Calculated with r2SCAN in VASP, the effective electron mass and effective hole mass of 10 crystals of four elements are set out below. The geometries were taken from an earlier relaxation with PBE. The column of mean atomic mass follows directly from each formula rather than from the calculations.

\begin{tabular}{lrrrr}
\hline
crystal & structure & electron mass (mₑ) & hole mass (mₑ) & mean atomic mass (u) \\
\hline
AlGaBN3 & P3m1 & 0.35 & 0.67 & 24.9 \\
Si6GeSnO16 & Fmmm & 0.38 & 1.35 & 25.7 \\
TiSi2SnO8 & Pmmn & 1.78 & 1.62 & 29.2 \\
ScAl3In2N6 & P3m1 & 0.28 & 0.56 & 36.6 \\
MgZn2CdO4 & P3m1 & 0.21 & 0.73 & 41.4 \\
Sc2AlBiO6 & R32 & 0.95 & 3.90 & 42.2 \\
Ba2ZrSnO6 & P4/mmm & 0.32 & 1.31 & 58.1 \\
GaCuSeS & Cc & 0.10 & 0.31 & 61.1 \\
Mg2Cd6Se5S3 & Cm & 0.15 & 0.42 & 75.9 \\
AlIn5As4P2 & Pm & 0.04 & 0.09 & 80.2 \\
\hline
\end{tabular}

The values of effective electron mass span the interval between AlIn5As4P2, with 0.04 mₑ, and TiSi2SnO8, with 1.78 mₑ. On the whole, a larger effective hole mass goes with a larger effective electron mass. The tendency does not hold for MgZn2CdO4 and AlGaBN3. Here the crystal with the larger effective hole mass, MgZn2CdO4 (0.73 mₑ against 0.67 mₑ), has the smaller effective electron mass (0.21 mₑ against 0.35 mₑ).